**Calculated bulk modulus, maximum zone-centre phonon frequency without LO shift and transverse speed of sound of crystals of space group Pmm2 that contain platinum**

For 7 crystals of space group Pmm2 that contain platinum, the bulk modulus, maximum zone-centre phonon frequency without LO shift and transverse speed of sound were calculated with EAM using LAMMPS 22 Jul 2025, and the values are given below.

<table>
<tr><th>crystal</th><th>bulk modulus (GPa)</th><th>max. phonon at Γ, no LO shift (cm⁻¹)</th><th>transverse speed of sound (km/s)</th></tr>
<tr><td>Co3NiPdPt</td><td>191</td><td>276.20</td><td>2.2</td></tr>
<tr><td>Fe3Ni4Pd2Pt3</td><td>179</td><td>277.29</td><td>2.0</td></tr>
<tr><td>Fe2Ni5Pt</td><td>175</td><td>303.05</td><td>2.4</td></tr>
<tr><td>Fe2CoPt</td><td>172</td><td>269.56</td><td>1.8</td></tr>
<tr><td>Fe3Co4Ni4Pt</td><td>168</td><td>304.72</td><td>2.4</td></tr>
<tr><td>CuPtMo2</td><td>128</td><td>199.75</td><td>1.3</td></tr>
<tr><td>Cu4Ag3Pt</td><td>122</td><td>217.67</td><td>1.8</td></tr>
</table>

The mean transverse speed of sound is 2.2 km/s for the 4 crystals that contain nickel and 1.6 km/s for all others. Crystals with a higher transverse speed of sound tend to have a higher maximum zone-centre phonon frequency without LO shift as well. Against the trend, a higher transverse speed of sound is found for Co3NiPdPt than for Fe3Ni4Pd2Pt3 (2.2 km/s and 2.0 km/s), whereas the maximum zone-centre phonon frequency without LO shift of Co3NiPdPt is lower: 276.20 cm⁻¹, compared with 277.29 cm⁻¹.